Table of maximum zone-centre phonon frequency without LO shift and minimum optical phonon frequency for crystals of space group P6_3/mmc

The table below lists the maximum zone-centre phonon frequency without LO shift and minimum optical phonon frequency of 9 crystals of space group P6_3/mmc, calculated with PBEsol in the unnamed plane-wave code.

```
crystal   max. phonon at Γ, no LO shift (cm⁻¹)  min. optical phonon at Γ (cm⁻¹)
ScAuO2                                     690                            46.69
ThRh2                                      155                            63.36
Nb2InC                                     651                            68.22
HfRe2                                      255                            73.25
TaMn2                                      321                            78.94
Nb2GaC                                     657                            82.69
Nb2AlC                                     655                            84.16
ZrNi2Sn                                    239                            95.23
Nb2Al3Ni                                   534                           133.96
```

Sorting by the minimum optical phonon frequency does not put the maximum zone-centre phonon frequency without LO shift in any recognisable order here. Replacing one element by the one below it in the same group does not move the maximum zone-centre phonon frequency without LO shift in a single direction: Nb2AlC 655 cm⁻¹, Nb2GaC 657 cm⁻¹, Nb2InC 651 cm⁻¹.